The following table gives the work function and density of states near the Fermi level for 9 single layers. Every entry is the result of a PBE calculation performed with GPAW. The atomic positions and cell shapes are those obtained by an earlier relaxation with PBEsol.

| crystal | work function (eV) | DOS within 0.2 eV of the Fermi level (states/eV per atom) |
|---|---|---|
| VSnS4 | 5.9 | 0.419 |
| WSnS4 | 5.5 | 0.285 |
| CuO | 4.1 | 0.418 |
| VSbSe4 | 5.3 | 0.599 |
| TaNbSb2Te8 | 4.4 | 0.579 |
| VSbP2Cl2 | 5.6 | 0.598 |
| TaMoS4 | 6.0 | 0.445 |
| Hf3VS8 | 5.9 | 0.346 |
| HfMoSe4 | 5.6 | 0.515 |

I have looked for a pattern linking work function and density of states near the Fermi level in these data and found none that is clear. Averaged over the 3 crystals that contain antimony, the density of states near the Fermi level is 0.592 states/eV per atom. For the remaining crystals the mean is 0.405 states/eV per atom. The highest density of states near the Fermi level in the table belongs to VSbSe4 and the lowest to WSnS4.